# Computed minimum direct gap and formation energy of crystals of three elements

Calculated minimum direct gap and formation energy of 12 crystals of three elements are collected in the table. All values were obtained with rev-vdW-DF2 in VASP.

| crystal | minimum direct gap (eV) | formation energy (eV/atom) |
|---|---|---|
| Ge3Sb2O9 (P6_3/m) | 3.136 | -1.6605 |
| PbICl (Pnma) | 2.738 | -1.1399 |
| GaB2N3 (Cmcm) | 2.588 | -0.7618 |
| SnPbO2 (Pmn2_1) | 1.685 | -1.2909 |
| ZrSnS4 (P3m1) | 1.477 | -1.1097 |
| AlPSe4 (I222) | 1.229 | -0.3447 |
| Ge2PBr (Pmn2_1) | 1.173 | -0.2849 |
| Sc6Te7Se2 (C2/m) | 1.162 | -1.2999 |
| HfSn4Se10 (P-3m1) | 0.752 | -0.5379 |
| Ge2NF (Aem2) | 0.703 | -0.4654 |
| ZnPbTe2 (P-6m2) | 0.628 | -0.1605 |
| P2Te2Se (R-3m) | 0.385 | 0.0899 |

The minimum direct gap mostly decreases as the formation energy increases. The trend does not hold for GaB2N3 and Sc6Te7Se2. Although the formation energy of GaB2N3 is higher (-0.7618 eV/atom compared with -1.2999 eV/atom), its minimum direct gap is larger, at 2.588 eV against 1.162 eV. Values of the formation energy lie between -1.6605 eV/atom, for Ge3Sb2O9, and 0.0899 eV/atom, for P2Te2Se.